**Crystals that contain titanium: calculated longitudinal speed of sound, mean nearest-neighbour distance and Debye temperature**

The table below lists the longitudinal speed of sound, mean nearest-neighbour distance and Debye temperature of 7 crystals that contain titanium, all calculated with MACE-MPA-0 in MACE. It should be said that such calculations cannot tell us whether each of these crystals can actually be made. Some are known only on paper.

| crystal | longitudinal speed of sound (km/s) | mean nearest-neighbour distance (Å) | elastic Debye temperature (K) |
|---|---|---|---|
| HfTiCN (P3m1) | 6.58 | 2.21 | 555.1 |
| ZrHf2TiN4 (P2/m) | 6.65 | 2.23 | 541.7 |
| Ba4ZrHf2TiO12 (P4/mmm) | 6.34 | 2.23 | 494.5 |
| Ti2Al3Co (P4mm) | 6.81 | 2.63 | 472.8 |
| Ti2N2O (Cmc2_1) | 6.16 | 1.87 | 398.3 |
| TiCdNiCu (P4mm) | 4.48 | 2.61 | 306.5 |
| TiTa2Ru3 (P4/mmm) | 4.92 | 2.70 | 305.6 |

The highest longitudinal speed of sound in the table belongs to Ti2Al3Co, at 6.81 km/s, and the lowest to TiCdNiCu, at 4.48 km/s. As a rule, though not a strict one, the crystals with a higher Debye temperature are also those with a higher longitudinal speed of sound. One exception is HfTiCN compared with Ti2Al3Co. Although the Debye temperature of HfTiCN is higher, at 555.1 K against 472.8 K, its longitudinal speed of sound of 6.58 km/s is lower than the 6.81 km/s of Ti2Al3Co.